For 11 crystals of four elements, the mean nearest-neighbour distance, effective electron mass and effective hole mass were calculated with optB88-vdW, using VASP 6.6.1. The results are collected in the table that follows.

| crystal | mean nearest-neighbour distance (Å) | electron mass (mₑ) | hole mass (mₑ) |
|---|---|---|---|
| Cs2SnPbCl6 (P4/mmm) | 3.021 | 0.238 | 0.147 |
| Al2CuAgTe4 (I-42m) | 2.636 | 0.085 | 0.198 |
| AlGaSbAs (I2_12_12_1) | 2.542 | 0.037 | 0.095 |
| AlAgSeS (I2_12_12_1) | 2.385 | 0.174 | 1.069 |
| MgSiAsP (I2_12_12_1) | 2.376 | 0.347 | 0.285 |
| YScAlN3 (P3m1) | 2.225 | 0.300 | 0.436 |
| Ga4SeC2S (I-4) | 2.123 | 0.212 | 0.274 |
| Al4SeC2S (I-4) | 2.090 | 0.325 | 0.447 |
| K3NaTe2O8 (P-3m1) | 2.052 | 0.555 | 2.839 |
| SiGe2SnO8 (Immm) | 1.863 | 0.248 | 1.385 |
| CaPbB4C4 (I422) | 1.798 | 0.304 | 0.442 |

Broadly speaking, mean nearest-neighbour distance and effective hole mass move in opposite directions in this table. The tendency does not hold everywhere. For AlAgSeS, the mean nearest-neighbour distance is 2.385 Å, above the 2.123 Å of Ga4SeC2S, but the effective hole mass of AlAgSeS, 1.069 mₑ, is larger than that of Ga4SeC2S, 0.274 mₑ.

Al4SeC2S and K3NaTe2O8 have nearly the same mean nearest-neighbour distance, 2.090 Å and 2.052 Å, but clearly different effective hole masses: 0.447 mₑ and 2.839 mₑ. The spread in mean nearest-neighbour distance is bounded by CaPbB4C4, at 1.798 Å, and Cs2SnPbCl6, at 3.021 Å. It should be kept in mind that such calculations say nothing about whether every one of these crystals can be synthesised. Some are known only as theoretical structures.